### Calculated minimum optical phonon frequency and mean nearest-neighbour distance for crystals that contain tellurium

Values of minimum optical phonon frequency and mean nearest-neighbour distance for 12 crystals that contain tellurium are given below. They were computed with Quantum ESPRESSO using PBEsol.

| crystal | structure | min. optical phonon at Γ (cm⁻¹) | mean nearest-neighbour distance (Å) |
|---|---|---|---|
| LiTeH | Pmc2_1 | 22.26 | 2.06 |
| LiAlTe2 | R3m | 36.63 | 2.58 |
| Ge2TeS | Cm | 61.67 | 2.59 |
| ZnCd4Te3Se2 | R3m | 21.55 | 2.65 |
| MgHgTeSe | Pmm2 | 25.40 | 2.66 |
| GaHgSbTe | R3m | 25.85 | 2.68 |
| Zn2CdHgTe4 | Cm | 22.19 | 2.68 |
| ZnIn2Te4 | I-4 | 48.94 | 2.70 |
| MgCd2Te3 | P3m1 | 26.22 | 2.80 |
| Na2Cd3Te4 | P-43m | 35.72 | 2.90 |
| Cd4Te3S | Pm-3m | -69.00 | 2.94 |
| CdPbTe2 | Pmn2_1 | 23.42 | 3.02 |

The highest minimum optical phonon frequency in the table is that of Ge2TeS (61.67 cm⁻¹), the lowest that of Cd4Te3S (-69.00 cm⁻¹). There is no evident relation between mean nearest-neighbour distance and minimum optical phonon frequency among these crystals.

Negative values in the phonon frequency table denote imaginary frequencies. A structure with an imaginary frequency is not stable in the given form. The data say nothing about whether the crystals can be prepared. Some of them are purely hypothetical.